**Longitudinal speed of sound and estimated Vickers hardness of crystals that contain carbon**

Below are the longitudinal speed of sound and estimated Vickers hardness for 8 crystals that contain carbon, calculated with MACE-MPA-0 as implemented in MACE.

| crystal | longitudinal speed of sound (km/s) | estimated Vickers hardness (GPa) |
|---|---|---|
| Si2Ge3Sn2C (Pmm2) | 3.99 | 3 |
| Si5GeC4 (I-4m2) | 8.96 | 13 |
| Si3Ge3SnC (Amm2) | 4.80 | 4 |
| Ge5Sn2C (P3m1) | 4.38 | 5 |
| SnC7 (P-43m) | 8.31 | 18 |
| Si4Ge3Sn2C (Cm) | 4.84 | 4 |
| GeSn4C3 (P-43m) | 4.92 | 6 |
| Ge4Sn3C3 (Cm) | 4.83 | 5 |

The longitudinal speed of sound is highest for Si5GeC4, at 8.96 km/s, and lowest for Si2Ge3Sn2C, at 3.99 km/s. Crystals with a higher longitudinal speed of sound tend to have a higher estimated Vickers hardness as well, though the trend is not strict. This does not hold for Si4Ge3Sn2C and Ge5Sn2C: the longitudinal speed of sound of Si4Ge3Sn2C is higher (4.84 km/s compared with 4.38 km/s), but its estimated Vickers hardness is lower, 4 GPa against 5 GPa.